A table of lattice parameter a and minimum optical phonon frequency for crystals of space group P3m1 that contain antimony

Below are 6 crystals of space group P3m1 that contain antimony. For each one the table gives the lattice parameter a and minimum optical phonon frequency, as calculated with PW91 in SIESTA.

| crystal | a (Å) | min. optical phonon at Γ (cm⁻¹) |
|---|---|---|
| AlIn2Sb2P | 4.45 | 38.31 |
| B2SbAs | 3.59 | 107.06 |
| GaIn2Sb2P | 4.46 | 35.56 |
| InBSbAs | 4.03 | 44.96 |
| CdSiSbN | 3.92 | 66.25 |
| AlGaBiSb | 4.48 | 34.80 |

Here the order by minimum optical phonon frequency is the exact reverse of the order by lattice parameter a. A mean lattice parameter a of 4.31 Å applies to the 3 crystals that contain indium, against 4.00 Å for all other entries.